# Volume per atom and band gap of crystals that contain selenium: calculated values

For each of 7 crystals that contain selenium, the table gives the volume per atom and band gap as calculated with PBE in GPAW.

| crystal | structure | volume per atom (Å³) | band gap (eV) |
|---|---|---|---|
| Li2Al2TeSe3 | C2 | 25.41 | 2.64 |
| Rb2K2SeS4 | Cmm2 | 33.31 | 1.42 |
| LiGaSe2 | Pmn2_1 | 24.48 | 0.80 |
| AlMo4Se8 | R3m | 20.87 | 0.18 |
| CdSnTeSe | P4/mmm | 28.01 | 0.00 |
| GeSb2Te2Se2 | Pmm2 | 30.67 | 0.00 |
| Sn3PbSe4 | Pm-3m | 28.26 | 0.00 |

There is no clear trend linking the volume per atom to the band gap in these results. As a rule, PBE gives band gaps smaller than those found by measurement.